Point defects in crystals that contain yttrium: outward shift of the neighbours, maximum shift of a host atom and defect formation energy

This table collects 7 point defects in crystals that contain yttrium together with their outward shift of the neighbours, maximum shift of a host atom and defect formation energy. The values come from calculations with PBEsol, run in the unnamed plane-wave code.

```
crystal    crystal structure                                                                                              defect  mean outward shift of neighbours (Å)  max. shift of a host atom (Å)  defect formation energy (eV)
YAlRu3Si               P-6m2                                                                  Al-on-Y antisite, cell of 36 atoms                                 -0.04                          0.222                         3.124
Y2TaNbO8                  C2                                                                 Ta-on-Nb antisite, cell of 48 atoms                                  0.01                          0.033                        -0.520
YSc2InN4               I-4m2  N vacancy (next to 2 In, 3 Sc and 1 Y), −0.75% biaxial strain in the (001) plane, cell of 39 atoms                                  0.04                          0.144                         2.085
YScAlGaN4                 Pm                                                                  Y-on-Sc antisite, cell of 32 atoms                                  0.12                          0.135                         0.464
La5YO9                    Cm                                                           O vacancy (site 4 of 9), cell of 44 atoms                                  0.10                          0.147                         6.495
YPt2Si2               P4/nmm                                                                  Pt-on-Y antisite, cell of 30 atoms                                 -0.01                          0.301                         4.096
YNiBi           half-Heusler                                                                  Bi-on-Y antisite, cell of 24 atoms                                 -0.01                          0.046                         2.860
```

The highest defect formation energy belongs to the O vacancy in La5YO9 (6.495 eV), and the lowest to the Ta-on-Nb antisite in Y2TaNbO8 (-0.520 eV). Crystals with a larger maximum shift of a host atom mostly have a higher defect formation energy as well. The Al-on-Y antisite in YAlRu3Si and the O vacancy in La5YO9 go against this. With 0.222 Å, the Al-on-Y antisite in YAlRu3Si has the larger maximum shift of a host atom (for the O vacancy in La5YO9 it is 0.147 Å), but the defect formation energy of the Al-on-Y antisite in YAlRu3Si, 3.124 eV, is lower than that of the O vacancy in La5YO9, 6.495 eV.